Each of the 10 crystals of space group P-6m2 below was calculated with PBE in SIESTA, and the table gives the resulting volume per atom and formation energy.

| crystal | volume per atom (Å³) | formation energy (eV/atom) |
|---|---|---|
| HfNbNi6 | 12.6 | -0.402 |
| TaWN2 | 10.7 | -0.790 |
| ZrHfNi6 | 13.0 | -0.492 |
| Mg6AlSn | 22.1 | -0.058 |
| Ba2Ag2SeC | 25.6 | -0.140 |
| NbMo2CN2 | 10.5 | -0.769 |
| WMo2N3 | 10.2 | -0.539 |
| Cd4CuAs3 | 22.1 | 0.122 |
| HfNbAlC | 15.6 | -0.669 |
| CrW2MoN4 | 9.8 | -0.584 |

Crystals with a higher formation energy mostly have a larger volume per atom as well, though not in every case. Compare CrW2MoN4 and TaWN2: the formation energy is -0.584 eV/atom for CrW2MoN4 and -0.790 eV/atom for TaWN2, while the volume per atom is 9.8 Å³ and 10.7 Å³. So here the higher formation energy goes with the smaller volume per atom. HfNbNi6 and HfNbAlC likewise do not follow the pattern. HfNbNi6 has a higher formation energy than HfNbAlC (-0.402 eV/atom and -0.669 eV/atom), while its volume per atom is smaller, at 12.6 Å³ for HfNbNi6 and 15.6 Å³ for HfNbAlC.

Volumes from PBE tend to be a little larger than measured ones, which makes the densities a little too low.